# Calculated volume per atom and density for crystals that contain fluorine

Here you will find calculated values of the volume per atom and density for 11 crystals that contain fluorine. The calculations were done with MACE-MPA-0 in MACE 0.3.16. Unlike the other columns, the mean atomic mass was not calculated but taken from the formula of each crystal.

\begin{tabular}{lrrr}
\hline
crystal & volume per atom (Å³) & mean atomic mass (u) & density (g/cm³) \\
\hline
PbF2 (Pnma) & 16.879 & 81.73 & 8.0 \\
Cs2HgMoF6 (Fm-3m) & 25.797 & 67.63 & 4.4 \\
PdPbF4 (I4/mcm) & 16.516 & 64.94 & 6.5 \\
Cs2LiMoF6 (Fm-3m) & 17.765 & 48.27 & 4.5 \\
ZnF2 (P4\_2/mnm) & 12.278 & 34.46 & 4.7 \\
ScF3 (ReO3 type) & 16.941 & 25.49 & 2.5 \\
AlFeF5 (Immm) & 12.323 & 25.40 & 3.4 \\
CaMgF4 (P4/mmm) & 12.243 & 23.40 & 3.2 \\
LiMnF4 (I4\_1/amd) & 11.984 & 22.98 & 3.2 \\
Li4Cl3F (Pm-3m) & 15.768 & 19.14 & 2.0 \\
H4NF (P6\_3mc) & 10.154 & 6.17 & 1.0 \\
\hline
\end{tabular}

Of all crystals in the table, Cs2HgMoF6 has the largest volume per atom (25.797 Å³) and H4NF the smallest (10.154 Å³). There is a tendency, with some exceptions, for the volume per atom to be larger in crystals where the mean atomic mass is higher. Not every pair follows the trend. PbF2, whose mean atomic mass is higher than that of Cs2LiMoF6 (81.73 u versus 48.27 u), has a volume per atom of 16.879 Å³, which is smaller than the 17.765 Å³ found for Cs2LiMoF6.